## Calculated ionisation energy, band gap and electron affinity of films that contain lead

The table below listed the ionisation energy, band gap and electron affinity of 15 films that contain lead, all calculated with LDA in GPAW 26.7.0. The calculations started from structures that had been relaxed with r2SCAN.

| crystal | crystal structure | film | ionisation energy (eV) | band gap (eV) | electron affinity (eV) |
|---|---|---|---|---|---|
| PbF2(001) | Pnma | 7.6 Å | 6.54 | 4.3 | 2.2 |
| PbS(110) | rock salt | 8.3 Å | 4.84 | 1.2 | 3.6 |
| RbPb2AsBr2(11-20) | P-6m2 | 8.6 Å | 4.36 | 0.7 | 3.6 |
| PbSO3(010) | P2_1/m | 8.1 Å | 5.90 | 2.3 | 3.6 |
| PbSe(001) | rock salt | 12.5 Å | 4.67 | 1.0 | 3.7 |
| Pb4Te2SeS(010) | C2/m | 8.8 Å | 4.77 | 1.0 | 3.7 |
| Pb2SeS(100) | P4/nmm | 8.6 Å | 4.79 | 1.0 | 3.8 |
| SnPbTe2(110) | P4/mmm | 12.7 Å | 4.59 | 0.7 | 3.9 |
| PbTe(11-20) | NiAs type | 9.0 Å | 4.61 | 0.7 | 3.9 |
| Pb2TeSe(001) | C2/m | 7.3 Å | 4.22 | 0.3 | 3.9 |
| CdPbTeS(11-20) | R3m | 8.4 Å | 5.12 | 1.1 | 4.0 |
| Pb3TeSe2(001) | Immm | 13.2 Å | 4.89 | 0.8 | 4.1 |
| CdPbSeS(10-10) | P6_3mc | 10.7 Å | 5.57 | 1.3 | 4.2 |
| PbCl2(010) | Pnma | 6.7 Å | 7.50 | 2.6 | 4.9 |
| PbO2(010) | Pbcn | 5.9 Å | 7.37 | 0.4 | 7.0 |

Reading down the column, we found the largest band gap for PbF2(001) (4.3 eV) and the smallest band gap for Pb2TeSe(001) (0.3 eV). As a rule, though not without exceptions, the crystals with the higher ionisation energy were also those with the larger band gap. Comparing PbO2(010) with PbS(110) gave a counterexample. The ionisation energy of PbO2(010), 7.37 eV, was higher than that of PbS(110), 4.84 eV, whereas its band gap, 0.4 eV, was smaller than the 1.2 eV found for PbS(110). Nearly equal ionisation energies did not mean similar band gaps: PbCl2(010) and PbO2(010), at 7.50 eV and 7.37 eV, had band gaps of 2.6 eV and 0.4 eV.